Calculations with PBEsol in VASP 6.6.1 supply the c-axis Drude plasma energy and lattice parameter a of the 10 crystals of space group I4/mmm that contain gold gathered in the following table.

```
crystal	c-axis Drude plasma energy (eV)	a (Å)
Hf2Au	3.543	3.207
NbAu2	3.856	3.423
TaAu2	4.246	3.409
LuAu2B2C	4.656	3.771
AuPd3	4.855	3.933
AuPt3	5.653	3.966
AuPt2	5.766	2.800
MnAu2	6.198	3.335
Au3Pt	7.207	4.114
CuAu2	8.319	2.854
```

Within this set, knowing the c-axis Drude plasma energy gives no clear indication of the lattice parameter a.